The Young's modulus, birefringence, elastic constant C13 and refractive index shown below were computed for 14 crystals of space group R-3 using PBE in VASP 6.6.1.

<table>
<tr><th>crystal</th><th>Young's modulus (GPa)</th><th>birefringence, extraordinary less ordinary index</th><th>C13 (GPa)</th><th>long-wavelength refractive index</th></tr>
<tr><td>MgGeO3</td><td>237.74</td><td>-0.097</td><td>75.3</td><td>1.91</td></tr>
<tr><td>Li2WGeO6</td><td>266.18</td><td>0.105</td><td>107.1</td><td>2.32</td></tr>
<tr><td>LiTaO3</td><td>83.41</td><td>-0.364</td><td>16.4</td><td>2.03</td></tr>
<tr><td>MgSnO3</td><td>189.68</td><td>-0.097</td><td>74.2</td><td>1.97</td></tr>
<tr><td>ZnGeO3</td><td>128.51</td><td>-0.043</td><td>82.4</td><td>2.12</td></tr>
<tr><td>ScAlO3</td><td>248.69</td><td>-0.057</td><td>112.6</td><td>2.04</td></tr>
<tr><td>Ti2SnPbO6</td><td>91.22</td><td>-0.273</td><td>44.2</td><td>2.49</td></tr>
<tr><td>MgSiO3</td><td>295.66</td><td>-0.037</td><td>70.4</td><td>1.78</td></tr>
<tr><td>MgHfO3</td><td>193.48</td><td>-0.146</td><td>76.0</td><td>1.97</td></tr>
<tr><td>Sc2AlBiO6</td><td>179.33</td><td>-0.371</td><td>61.8</td><td>2.22</td></tr>
<tr><td>KSbO3</td><td>82.18</td><td>-0.207</td><td>22.6</td><td>1.79</td></tr>
<tr><td>Li2TaPO6</td><td>306.02</td><td>0.090</td><td>139.7</td><td>2.16</td></tr>
<tr><td>Li6MoO6</td><td>124.12</td><td>0.096</td><td>59.6</td><td>2.02</td></tr>
<tr><td>LiNbO3</td><td>89.72</td><td>-0.424</td><td>16.9</td><td>2.09</td></tr>
</table>

Of all entries, Li2TaPO6 shows the highest Young's modulus and KSbO3 the lowest. Crystals with a higher Young's modulus tend to have a higher elastic constant C13 as well. An example of an exception is provided by MgSiO3 and ZnGeO3. The Young's modulus is higher for MgSiO3 (295.66 GPa) than for ZnGeO3 (128.51 GPa), but the elastic constant C13 is lower for MgSiO3, at 70.4 GPa against 82.4 GPa.